**Estimated Vickers hardness and Debye temperature of crystals that contain arsenic**

Here the estimated Vickers hardness and Debye temperature of 8 crystals that contain arsenic are shown. Each value was calculated in SevenNet, with SevenNet-0+D3(BJ) as the method.

```
crystal       structure  estimated Vickers hardness (GPa)  elastic Debye temperature (K)
In3As2P           I-4m2                               3.3                          224.2
AlGa3Sb2As2        P3m1                               2.9                          219.0
AlIn2AsN2            Cm                               3.5                          262.6
Al5Sb4As           Imm2                               2.9                          238.5
AlGa2InSbAs3       P3m1                               2.8                          215.7
Al3SbAs2           P3m1                               3.4                          273.1
Al2In4AsPN4          Cm                               3.9                          282.4
Al3Ga4As7            C2                               4.5                          299.1
```

Of all crystals in the table, Al3Ga4As7 has the highest estimated Vickers hardness, 4.5 GPa, while AlGa2InSbAs3 has the lowest estimated Vickers hardness, 2.8 GPa. It can be seen that Debye temperature and estimated Vickers hardness mostly rise together: the crystals with a higher Debye temperature usually have a higher estimated Vickers hardness. Not all crystals follow the trend, as Al5Sb4As and In3As2P show. The Debye temperature is higher for Al5Sb4As (238.5 K versus 224.2 K), but the estimated Vickers hardness of Al5Sb4As, 2.9 GPa, is lower than that of In3As2P, 3.3 GPa. When the mean estimated Vickers hardness is taken separately, 3.0 GPa is obtained for the 4 crystals that contain antimony and 3.8 GPa for the others.